The table lists the band gap and formation energy of 7 crystals that contain chlorine, all calculated with PBE in VASP.

| crystal | band gap (eV) | formation energy (eV/atom) |
|---|---|---|
| CuAuCl2 (P3m1) | 0.3 | -0.1537 |
| MgCuNCl (I-4m2) | 0.0 | -0.1817 |
| LaCuPCl (R3m) | 1.9 | -0.9598 |
| ZnPb2Cl6 (I4/mmm) | 2.1 | -1.0153 |
| Cs2Ca2Br3Cl3 (P-6m2) | 4.4 | -2.1660 |
| Ba2MgCl6 (P-3m1) | 3.7 | -2.2176 |
| Li3ScCl4F2 (I4/mmm) | 4.0 | -2.3630 |

Crystals with a larger band gap tend to have a lower formation energy, though not in every case. Take CuAuCl2 and MgCuNCl: the band gap is larger for CuAuCl2 (0.3 eV against 0.0 eV), but the formation energy is higher (-0.1537 eV/atom against -0.1817 eV/atom). The band gap spans from MgCuNCl, at 0.0 eV, to Cs2Ca2Br3Cl3, at 4.4 eV.

PBE tends to give band gaps that are smaller than measured.